**Table: formation energies of crystals that contain silicon**

Entries: 8 crystals that contain silicon. Columns: formation energies, as calculated with PBE in VASP. The mean atomic mass is not a calculated result. It follows from the formula.

```
crystal             formation energy (eV/atom)  mean atomic mass (u)
SiSn2Pb (R3m)                             0.22                   118
Hf4TiTa3Si8 (Pmm2)                       −0.37                    96
Si3Sn2 (R3m)                              0.16                    64
Ti2PdIrSi4 (Pm)                          −0.52                    63
Si2GeSn (R3m)                             0.13                    62
HfTa2Si3C6 (P3m1)                        −0.03                    58
FeNi3Si2 (P-3m1)                         −0.44                    48
CdSiO3 (Cm)                              −1.79                    38
```

SiSn2Pb has the highest formation energy (0.22 eV/atom), CdSiO3 the lowest (−1.79 eV/atom). In most cases a higher formation energy comes with a higher mean atomic mass. The comparison between Si2GeSn and Hf4TiTa3Si8 breaks the pattern. The formation energy is 0.13 eV/atom for Si2GeSn and −0.37 eV/atom for Hf4TiTa3Si8, but the mean atomic mass of Si2GeSn, 62 u, is lower than the 96 u found for Hf4TiTa3Si8.